The table lists the maximum zone-centre phonon frequency without LO shift, volume per atom and formation energy of 16 crystals of space group Pmmm, calculated with PBEsol in the unnamed code. The mean atomic mass came from the formula, not from the calculations.

| crystal | max. phonon at Γ, no LO shift (cm⁻¹) | volume per atom (Å³) | formation energy (eV/atom) | mean atomic mass (u) |
|---|---|---|---|---|
| Zn2NiPt | 234.49 | 12.78 | -0.4126 | 96.1 |
| Al5Ru | 423.93 | 14.92 | -0.2383 | 39.3 |
| Ti2CdSi | 313.44 | 15.97 | -0.3099 | 59.1 |
| AlNiCuIr | 373.20 | 12.24 | -0.3783 | 85.4 |
| NiCuPd4Sn2 | 223.05 | 14.83 | -0.3952 | 98.2 |
| Ta3MoC4 | 691.59 | 10.76 | -0.4901 | 85.9 |
| Co2PdRuSi8 | 395.23 | 13.77 | -0.4699 | 45.8 |
| Al4CoNi2Ir | 438.11 | 12.08 | -0.7077 | 59.6 |
| Y3Sc4GaN8 | 673.48 | 12.22 | -1.6407 | 39.3 |
| NiAuPd4Sn2 | 208.03 | 15.55 | -0.3926 | 114.8 |
| Sc3InN4 | 594.97 | 11.51 | -1.4718 | 38.2 |
| In2CuAg | 141.16 | 18.34 | 0.0846 | 100.3 |
| NiAgPd4Sn2 | 209.27 | 15.50 | -0.3622 | 103.7 |
| Ti3NbSi4 | 398.17 | 14.48 | -0.5706 | 43.6 |
| SrCaSbI | 166.33 | 34.42 | -1.2955 | 94.1 |
| ScCoH2 | 1593.39 | 8.99 | -0.2694 | 26.5 |

On the whole, the volume per atom fell as the maximum zone-centre phonon frequency without LO shift rose, though not in every case. This did not hold for Al5Ru and Zn2NiPt. Al5Ru had a higher maximum zone-centre phonon frequency without LO shift (423.93 cm⁻¹, against 234.49 cm⁻¹ for Zn2NiPt), and yet its volume per atom was larger: 14.92 Å³ against 12.78 Å³. The series NiCuPd4Sn2 223.05 cm⁻¹, NiAgPd4Sn2 209.27 cm⁻¹, NiAuPd4Sn2 208.03 cm⁻¹ differed in one element only, taken down a group, and the maximum zone-centre phonon frequency without LO shift fell throughout. At the top of the range in maximum zone-centre phonon frequency without LO shift stood ScCoH2 with 1593.39 cm⁻¹, and at the bottom In2CuAg with 141.16 cm⁻¹. Across the table, the 3 crystals that contain scandium had a mean maximum zone-centre phonon frequency without LO shift of 953.95 cm⁻¹, and the others one of 324.31 cm⁻¹.